Table of Poisson's ratio and density for crystals of three elements

This entry collects Poisson's ratio and density of 16 crystals of three elements, each obtained with r2SCAN in VASP.

| crystal | Poisson's ratio | density (g/cm³) |
|---|---|---|
| FeNi2Sb (Heusler) | 0.3874 | 9.18 |
| MgNi2Sb (Heusler) | 0.3373 | 7.67 |
| Pd3PtS4 (Fmmm) | 0.4027 | 7.10 |
| Al4GaCo5 (P4/mmm) | 0.2330 | 6.95 |
| CdAs2O6 (P-31m) | 0.3010 | 5.94 |
| Sn2SbI (P-6m2) | 0.2967 | 5.89 |
| In3Sb2As (Imm2) | 0.2938 | 5.58 |
| ScInTe2 (R-3m) | 0.2270 | 5.57 |
| Cd4Te3S (Pmm2) | 0.3489 | 5.52 |
| Mg3Hg2Se5 (I-4m2) | 0.3558 | 5.24 |
| Ti3AlN4 (Pm-3m) | 0.2154 | 5.06 |
| InAlSb2 (P3m1) | 0.2701 | 4.96 |
| KTlBr2 (P-3m1) | 0.3274 | 4.56 |
| HfVF6 (Fm-3m) | 0.3177 | 4.29 |
| AlGa2P3 (P3m1) | 0.2416 | 3.53 |
| Mg4TeS3 (Cm) | 0.3434 | 2.66 |

The Poisson's ratio ranges from 0.2154 for Ti3AlN4 to 0.4027 for Pd3PtS4. In this set, densities and Poisson's ratios vary without any clear connection. Averaged over the 4 crystals that contain aluminium, the Poisson's ratio is 0.2400, compared with 0.3283 for the rest. With densities of 5.57 g/cm³ and 5.52 g/cm³, ScInTe2 and Cd4Te3S are almost alike in density, yet their Poisson's ratios differ clearly: 0.2270 against 0.3489.